### Calculated volume per atom, density and elastic constant C33 of crystals of space group P4/mmm

The volume per atom, density and elastic constant C33 of 10 crystals of space group P4/mmm are given below. These values come from calculations with PET-MAD-S 1.6 in UPET 0.3.1. The mean atomic masses require no calculation. They are taken from the formulas.

```
crystal        mean atomic mass (u)  volume per atom (Å³)  density (g/cm³)  C33 (GPa)
Cs2CuBiI6                       130                 42.88              5.0      31.78
Zn2SnPCl3                        55                 21.92              4.2      84.70
Sn2SbI                          122                 33.02              6.1      90.20
CaPb3Se2S2                      110                 27.42              6.7     125.35
NaSc2AgTe2Se2                    79                 24.15              5.4     149.46
Y2PCl3                           53                 27.15              3.2     192.26
TiNbB2                           41                 12.02              5.6     423.81
Hf3TiC4                          79                 11.99             10.9     487.45
TiNbC2                           41                 10.78              6.3     572.92
TaNbC2                           74                 11.20             11.0     574.83
```

For TaNbC2 the elastic constant C33 is 574.83 GPa, the highest value in the table. For Cs2CuBiI6 it is 31.78 GPa, the lowest value. Compare any two crystals in the table. In most cases, the one with the larger volume per atom has the lower elastic constant C33. An example against the trend is CaPb3Se2S2 compared with Zn2SnPCl3. With 27.42 Å³ against 21.92 Å³, CaPb3Se2S2 has the larger volume per atom. Its elastic constant C33, however, is higher: 125.35 GPa against 84.70 GPa. Some crystals here contain carbon, namely 3 of them. Their elastic constant C33 averages 545.07 GPa. The rest average 156.79 GPa.

A calculation like this cannot settle whether a crystal can be made. Several of the crystals here exist only on paper.